The table lists the net spin moments per atom of 10 crystals that contain vanadium, calculated with WC in Quantum ESPRESSO 7.5. The crystal structures had been relaxed with r2SCAN before these calculations. The mean atomic mass is not a calculated result but follows directly from the chemical formula.

| crystal | mean atomic mass (u) | net moment per atom (μB) |
|---|---|---|
| Ti2VWSe8 (Cmm2) | 80 | 0.142 |
| RbVBr3 (P6_3/mmc) | 75 | 0.600 |
| SrVAs2 (P2_1/c) | 72 | 0.250 |
| Ba2VPN4 (P4mm) | 52 | 0.102 |
| VWO4 (Pnc2) | 50 | 0.419 |
| VWO5 (Pmn2_1) | 45 | 0.134 |
| VCdO3 (Cmcm) | 42 | 0.200 |
| TiTaNbVO8 (Pm) | 42 | 0.226 |
| MgV2ZnF10 (C2) | 27 | 0.286 |
| TiVO4 (Pnc2) | 27 | 0.167 |

The net spin moment per atom spans from 0.102 μB for Ba2VPN4 to 0.600 μB for RbVBr3. In this table, the mean atomic mass and the net spin moment per atom vary largely independently of each other.